# Results for crystals that contain tin: density, transverse speed of sound and Poisson's ratio

This memo collects calculated density, transverse speed of sound and Poisson's ratio for 15 crystals that contain tin. The calculations were run with LDA in CP2K.

| crystal | structure | density (g/cm³) | transverse speed of sound (km/s) | Poisson's ratio |
|---|---|---|---|---|
| YSn3 | Cu3Au type | 7.6 | 1.7 | 0.3548 |
| HgSnTeSe | Pm | 8.2 | 1.4 | 0.3470 |
| Sn2CO6 | C2 | 5.4 | 1.9 | 0.3423 |
| SnPb3Se4 | Cmmm | 8.2 | 2.0 | 0.2576 |
| Ge2SnS3 | P3m1 | 4.9 | 2.5 | 0.2555 |
| Ca2Sn | antifluorite | 3.3 | 2.6 | 0.2356 |
| SnPb3Te4 | Cmmm | 8.2 | 2.0 | 0.2303 |
| SiGe2Sn | Pmm2 | 5.1 | 3.0 | 0.2233 |
| SnTe | rock salt | 6.7 | 2.2 | 0.2223 |
| Ge4Sn | I-4m2 | 5.7 | 2.8 | 0.2188 |
| Si3Ge2Sn | P3m1 | 4.3 | 3.5 | 0.2171 |
| Si3Ge4Sn | P-43m | 4.6 | 3.4 | 0.2163 |
| Ge3SnTe4 | C2/m | 6.6 | 2.5 | 0.2014 |
| Sc6TlSnB2 | Fm-3m | 5.4 | 3.6 | 0.1922 |
| ZnSnTeSe | Pm | 5.9 | 1.7 | 0.1781 |

In most cases, a higher transverse speed of sound goes together with a lower density. Comparing Sc6TlSnB2 with Ca2Sn shows an exception. The transverse speed of sound of Sc6TlSnB2 is higher (3.6 km/s against 2.6 km/s), while its density is higher (5.4 g/cm³ against 3.3 g/cm³). Of the crystals in the table, 3 contain silicon. Their mean transverse speed of sound is 3.3 km/s, while the remaining crystals average 2.2 km/s. The highest transverse speed of sound in the table belongs to Sc6TlSnB2 (3.6 km/s), and the lowest belongs to HgSnTeSe (1.4 km/s).